### Calculated maximum atomic spin moment and degree of spin polarisation near the Fermi level for a set of crystals that contain iron

Tabulated are calculated maximum atomic spin moment and degree of spin polarisation near the Fermi level (LDA, Quantum ESPRESSO 7.5) for 17 crystals that contain iron. Mean atomic masses are taken from the formulas rather than computed.

| crystal | structure | max. spin moment of an atom (μB) | degree of spin polarisation (%) | mean atomic mass (u) |
|---|---|---|---|---|
| Fe5Co3Pd2 | P4/mmm | 2.703 | 57.16 | 67 |
| Ba2FeCoO6 | Fm-3m | 2.420 | 57.52 | 49 |
| Ba2TaFeO6 | P4/mmm | 2.919 | 42.37 | 61 |
| MnFeCo6 | P4/mmm | 2.143 | 30.63 | 58 |
| MnFeNiPt | Cmmm | 2.534 | 9.75 | 91 |
| FeNi3 | Cu3Au type | 2.748 | 58.92 | 58 |
| Fe2Pt3 | R-3m | 2.564 | 6.04 | 139 |
| Fe2CoNi2Pd3 | Pmmm | 2.907 | 54.66 | 76 |
| FeHgPd2O4 | C2/m | 1.344 | 45.49 | 67 |
| TiFeCoRe | P4mm | 1.372 | 29.30 | 87 |
| Fe3RhN | Pm-3m | 1.841 | 4.07 | 57 |
| MnFeSe2 | P-4m2 | 1.153 | 31.67 | 67 |
| Fe2Ni3 | R-3m | 0.416 | 22.15 | 58 |
| FeCo3 | Cu3Au type | 2.347 | 34.98 | 58 |
| Cr3Fe2 | C2/m | 1.602 | 18.69 | 54 |
| MnFeNi6 | P4/mmm | 2.928 | 20.29 | 58 |
| BaFeO3 | cubic perovskite | 2.600 | 24.87 | 48 |

Among these crystals, FeNi3 shows the highest degree of spin polarisation near the Fermi level and Fe3RhN the lowest, with 58.92 % and 4.07 %. No clear trend links the degree of spin polarisation near the Fermi level to the maximum atomic spin moment for these crystals. Whether every one of these crystals can be made is not shown by these calculations. Some exist only on paper.